**Crystals of space group P-3m1 and their calculated density and volume per atom**

Calculations with VASP 6.6.1 at the PBE+D3(BJ) level yielded the density and volume per atom reported below for 17 crystals of space group P-3m1. The column of mean atomic masses is derived from the formulas and is not a result of the calculations.

```json
[
  {"crystal": "W2Te3Se", "density (g/cm³)": 9.9, "volume per atom (Å³)": 23.10, "mean atomic mass (u)": 138.24},
  {"crystal": "HfPt2Se6", "density (g/cm³)": 8.9, "volume per atom (Å³)": 21.53, "mean atomic mass (u)": 115.83},
  {"crystal": "Pt2SnSe6", "density (g/cm³)": 8.4, "volume per atom (Å³)": 21.64, "mean atomic mass (u)": 109.19},
  {"crystal": "Pt3Sn2Se10", "density (g/cm³)": 8.1, "volume per atom (Å³)": 21.98, "mean atomic mass (u)": 107.49},
  {"crystal": "TiTaTe4", "density (g/cm³)": 8.1, "volume per atom (Å³)": 25.26, "mean atomic mass (u)": 123.20},
  {"crystal": "WMoSe2S2", "density (g/cm³)": 7.5, "volume per atom (Å³)": 18.56, "mean atomic mass (u)": 83.64},
  {"crystal": "Ti3TaTe8", "density (g/cm³)": 7.4, "volume per atom (Å³)": 25.17, "mean atomic mass (u)": 112.11},
  {"crystal": "TaSn2Se6", "density (g/cm³)": 6.8, "volume per atom (Å³)": 24.10, "mean atomic mass (u)": 99.13},
  {"crystal": "SnTeSe", "density (g/cm³)": 6.4, "volume per atom (Å³)": 28.29, "mean atomic mass (u)": 108.43},
  {"crystal": "HfSn3Se8", "density (g/cm³)": 6.4, "volume per atom (Å³)": 25.39, "mean atomic mass (u)": 97.20},
  {"crystal": "TaMoS4", "density (g/cm³)": 6.2, "volume per atom (Å³)": 18.05, "mean atomic mass (u)": 67.52},
  {"crystal": "CdF2", "density (g/cm³)": 6.1, "volume per atom (Å³)": 13.63, "mean atomic mass (u)": 50.14},
  {"crystal": "B2SbAs3", "density (g/cm³)": 5.8, "volume per atom (Å³)": 17.48, "mean atomic mass (u)": 61.36},
  {"crystal": "Ga2Se3", "density (g/cm³)": 5.8, "volume per atom (Å³)": 21.72, "mean atomic mass (u)": 75.27},
  {"crystal": "GaInTe2", "density (g/cm³)": 5.6, "volume per atom (Å³)": 32.58, "mean atomic mass (u)": 109.94},
  {"crystal": "ScB2As3", "density (g/cm³)": 5.1, "volume per atom (Å³)": 15.68, "mean atomic mass (u)": 48.56},
  {"crystal": "Ti2Se3S", "density (g/cm³)": 5.1, "volume per atom (Å³)": 19.89, "mean atomic mass (u)": 60.78}
]
```

Among the crystals in the table, GaInTe2 has the largest volume per atom (32.58 Å³), whereas CdF2 has the smallest (13.63 Å³). Across the table, the mean atomic mass generally follows the volume per atom: where the volume per atom is larger, the mean atomic mass is usually higher too. Not all pairs follow the trend. For HfSn3Se8, the volume per atom is larger than for HfPt2Se6 (25.39 Å³ against 21.53 Å³), while the mean atomic mass of HfSn3Se8 (97.20 u) is lower than that of HfPt2Se6 (115.83 u). The 5 crystals that contain tellurium have a mean volume per atom of 26.88 Å³, while the remaining ones average 19.97 Å³.